Crystals of space group C2 that contain oxygen and their computed longitudinal speed of sound, Poisson's ratio, lattice parameter a and bulk modulus

Below are longitudinal speed of sound, Poisson's ratio, lattice parameter a and bulk modulus of 7 crystals of space group C2 that contain oxygen. They come from SevenNet-l3i5+D3(BJ) calculations run in SevenNet 0.13.0.

```
crystal        longitudinal speed of sound (km/s)  Poisson's ratio   a (Å)  bulk modulus (GPa)
Sc2TaNbGe4O16                                 7.1             0.34  6.8275                 211
Si2GePbO8                                     3.2             0.15  7.0344                  20
SnSiO4                                        3.2             0.24  9.0042                  19
Ti2GeO6                                       3.2             0.17  9.0899                  15
Ge2SnO6                                       3.4             0.30  9.0981                  32
Si2SnO6                                       4.3             0.23  9.1300                  36
TiGe2O6                                       3.5             0.21  9.4761                  22
```

The longitudinal speed of sound and the bulk modulus tend to rise together. One exception involves TiGe2O6 and Ge2SnO6. Of the two, TiGe2O6 has the higher longitudinal speed of sound, 3.5 km/s to 3.4 km/s. Its bulk modulus, at 22 GPa, is lower than the 32 GPa of Ge2SnO6.